Tabulated density and volume per atom of crystals that contain selenium

Calculations with LDA, carried out in VASP, provide the density and volume per atom of the 17 crystals that contain selenium listed below. Unlike the other columns, the mean atomic mass derives from the chemical formula alone.

```
crystal	density (g/cm³)	mean atomic mass (u)	volume per atom (Å³)
PtSe (WC type)	12.55	137.03	18.13
PtTeSe (P3m1)	10.42	133.88	21.34
PtSe2 (CdI2 type)	10.13	117.67	19.29
LuTlSe2 (R-3m)	8.62	134.32	25.89
HgSe (zinc blende)	8.25	139.78	28.12
SnPbSe2 (R-3m)	7.53	120.96	26.66
SnSe (Cmmm)	6.55	98.84	25.05
SnSe (Pnma)	6.52	98.84	25.19
InSe (C2/m)	6.51	96.90	24.73
PbSe (zinc blende)	6.28	143.09	37.86
ZrSe3 (P2_1/m)	6.15	82.03	22.15
GaCuSe2 (P-4m2)	5.78	72.80	20.90
CsSe2N (R-3m)	5.74	76.21	22.06
ZnCu2SiSe4 (Pmn2_1)	5.52	67.06	20.16
ZrSeS (P3m1)	5.02	67.42	22.29
Sr2SeS (R-3m)	4.35	71.57	27.31
MgSc2Se4 (spinel)	4.31	61.44	23.65
```

- A tendency is apparent: where the density is higher, the mean atomic mass is usually higher as well.
- The tendency is not followed by PtSe2 and PbSe. Here PtSe2 has the higher density, 10.13 g/cm³ compared with 6.28 g/cm³, while its mean atomic mass of 117.67 u is lower than the value of 143.09 u for PbSe.
- Although the atoms of PbSe are heavier, its density is lower than that of PtSe2. This follows from the larger volume per atom: 37.86 Å³ for PbSe and 19.29 Å³ for PtSe2.
- The density ranges from 4.31 g/cm³ for MgSc2Se4 to 12.55 g/cm³ for PtSe.
- For the 3 crystals in the table that contain platinum, the mean density amounts to 11.03 g/cm³. The remaining crystals average 6.22 g/cm³.